### Selected point defects in crystals that contain indium and their calculated distance to the site's neighbours and change in volume per atom

This table gives calculated values of the distance to the site's neighbours and change in volume per atom for 8 point defects in crystals that contain indium. The calculations used PBEsol and were carried out in GPAW.

```
crystal      crystal structure                      defect  mean distance to neighbours (Å)  change in volume (%)
AlInAs2                  P-4m2  Se-doped, cell of 32 atoms                            2.644                   0.9
AlIn5N6                     R3                     8.33% O                            2.162                   0.9
Al3GaIn3As7                R3m   S-doped, cell of 42 atoms                            2.507                   0.2
InAuSn2                   P4mm                      25% Ag                            2.986                  −0.2
InAs               zinc blende  Cd-doped, cell of 32 atoms                            2.611                  −0.3
Li2InAg                  F-43m  Cu-doped, cell of 32 atoms                            2.726                  −1.4
In2CuTe4                   I-4  Zn-doped, cell of 35 atoms                            2.623                  −1.6
In5AgS8                  F-43m                      20% Zn                            2.511                  −3.8
```

No evident connection between the distance to the site's neighbours and the change in volume per atom can be discerned in these data. Taken as a group, the 3 crystals that contain aluminium reach a mean change in volume per atom of 0.7 %. The mean for the rest of the table is −1.5 %.